**Values of minimum optical phonon frequency, bulk modulus and mean nearest-neighbour distance for crystals of four elements**

This table contains calculated minimum optical phonon frequency, bulk modulus and mean nearest-neighbour distance for 20 crystals of four elements. Method: Stillinger-Weber. Code: LAMMPS.

```
crystal             min. optical phonon at Γ (cm⁻¹)  bulk modulus (GPa)  mean nearest-neighbour distance (Å)
Zn4Te2SeS (Cm)                                73.36                  82                               2.4682
Zn4Hg4SeS7 (P3m1)                             23.11                  81                               2.4212
Zn3CdSeS3 (Amm2)                              88.74                  80                               2.4024
Zn3Cd5SeS7 (P3m1)                             31.15                  72                               2.4400
Zn10TeSe8S (Cm)                               56.16                  71                               2.4444
Zn5HgTeSe5 (P3m1)                             30.29                  70                               2.4830
Zn3HgTe3S (P3m1)                              35.84                  63                               2.5522
Cd3Hg3SeS5 (Cm)                               51.50                  62                               2.5361
Zn2CdHgSe4 (P3m1)                             41.20                  60                               2.5067
Zn5CdTe5S (P3m1)                              29.44                  57                               2.5814
Cd4Hg2Se5S (P3m1)                             28.92                  54                               2.5978
Hg6TeSe3S2 (P3m1)                             21.80                  54                               2.5982
Hg4TeSe2S (Amm2)                              43.03                  52                               2.6051
Zn3Cd2Te4Se (Imm2)                            43.81                  51                               2.6461
Cd2Hg2TeSe3 (Pm)                              47.84                  50                               2.6466
Cd6Te3SeS2 (Cm)                               57.27                  49                               2.6185
Zn2CdHgTe4 (P3m1)                             32.23                  48                               2.6794
ZnCd4Te4Se (R3m)                              30.35                  47                               2.6963
Cd3HgTe3S (Pm)                                53.45                  47                               2.6697
Cd2Hg3Te3Se2 (Cm)                             43.49                  46                               2.6815
```

No clear relation between mean nearest-neighbour distance and minimum optical phonon frequency appears in this table. The minimum optical phonon frequency is highest for Zn3CdSeS3 and lowest for Hg6TeSe3S2, at 88.74 cm⁻¹ and 21.80 cm⁻¹ respectively.